The table below lists the band gaps of 6 crystals that contain arsenic, calculated with mTASK in VASP. Before these calculations, all structures were relaxed using HSE06. No calculation was needed for the mean atomic mass, which is obtained from the formula.

```
crystal,structure,mean atomic mass (u),band gap (eV)
Cd2Sn2AsP3,C2,79,1.2
MgGeSbAs,I2_12_12_1,73,1.5
Cd2Ge2AsP3,C2,67,1.6
MgSnAsP,I2_12_12_1,62,2.4
Mg2Ge2SbAs2P,C2,62,1.9
Cd2Si2AsP3,C2,56,2.3
```

On the whole, the band gap is smaller where the mean atomic mass is higher. Compare MgSnAsP with Cd2Si2AsP3: MgSnAsP has the higher mean atomic mass (62 u against 56 u) but the larger band gap (2.4 eV against 2.3 eV). The band gap decreases steadily along the series Cd2Si2AsP3 2.3 eV, Cd2Ge2AsP3 1.6 eV, Cd2Sn2AsP3 1.2 eV, in which a single element is replaced by the next one down its group. At the top of the range for band gap is MgSnAsP, with 2.4 eV. At the bottom is Cd2Sn2AsP3, with 1.2 eV.